Here are calculated values for 13 crystals of two elements, covering density and volume per atom, obtained with PBE using the unnamed code. The mean atomic mass is included for reference and follows from the formula, not from any calculation.

| crystal | structure | density (g/cm³) | mean atomic mass (u) | volume per atom (Å³) |
|---|---|---|---|---|
| Be2P | I4_1/amd | 2.43 | 16 | 11.2 |
| Al5P2 | C2/c | 2.68 | 28 | 17.4 |
| KF | P6_3/mmc | 2.00 | 29 | 24.1 |
| CuP | rock salt | 5.51 | 47 | 14.2 |
| ZnS | NiAs type | 4.81 | 49 | 16.8 |
| Zr3H | P6_3mc | 6.20 | 69 | 18.4 |
| LiRh2 | P-3m1 | 8.46 | 71 | 13.9 |
| TaH | P4/mmm | 13.09 | 91 | 11.5 |
| PtGe5 | P4/mmm | 7.60 | 93 | 20.3 |
| ScIn4 | P-43m | 5.24 | 101 | 31.9 |
| Mo2Te | P6/mmm | 8.64 | 106 | 20.5 |
| Cd2I3 | P4/mmm | 4.45 | 121 | 45.2 |
| Ir3Sn | P6_3/mmc | 18.18 | 174 | 15.9 |

On the whole, a higher mean atomic mass goes along with a higher density in this set. One pair that goes against the trend is Cd2I3 and LiRh2. The mean atomic mass is 121 u for Cd2I3 and 71 u for LiRh2, while the density is 4.45 g/cm³ and 8.46 g/cm³, so the density of Cd2I3 is lower despite its higher mean atomic mass. Although its atoms are heavier, Cd2I3 is the less dense of the two because they take up more room, with a volume per atom of 45.2 Å³ against 13.9 Å³ for LiRh2. Since density is mean atomic mass divided by volume per atom, the larger volume accounts for it. For the 3 crystals that contain phosphorus, the mean density is 3.54 g/cm³. The rest of the table averages 7.87 g/cm³. Looking at the density, the extremes are Ir3Sn at 18.18 g/cm³ and KF at 2.00 g/cm³.